# Table of density and volume per atom: crystals of space group Cmmm

This table holds density and volume per atom of 8 crystals of space group Cmmm, all worked out by calculation in UPET with PET-OMAD-S.

```
crystal    density (g/cm³)  volume per atom (Å³)
W2SO9                5.741                  13.1
CuPd3               11.477                  13.8
TiRe                13.153                  14.8
WMoO6                5.205                  15.0
W2MoS3O6             4.994                  18.2
MgCdSn2S4            4.928                  21.2
WMoS6                3.633                  27.0
WMoSe6               4.984                  31.4
```

At the top of the range in density stands TiRe, with 13.153 g/cm³. At the bottom stands WMoS6, with 3.633 g/cm³. Broadly, as the volume per atom rises here, the density falls. Not every pair follows the tendency. TiRe has a larger volume per atom than W2SO9 (14.8 Å³ and 13.1 Å³), but its density is higher (13.153 g/cm³ and 5.741 g/cm³). Why is TiRe denser than W2SO9 when its volume per atom is larger? Its atoms are heavier on average, at 117 u against 45 u. Density is mean atomic mass over volume per atom, and here the mass wins. In the series WMoO6 5.205 g/cm³, WMoS6 3.633 g/cm³, WMoSe6 4.984 g/cm³, one element moves down a group, but the density does not change in one direction throughout. Taking the 5 crystals that contain tungsten, the density averages 4.911 g/cm³, against 9.853 g/cm³ for the remainder. TiRe and WMoO6 have nearly the same volume per atom (14.8 Å³ and 15.0 Å³) but clearly different density: 13.153 g/cm³ against 5.205 g/cm³.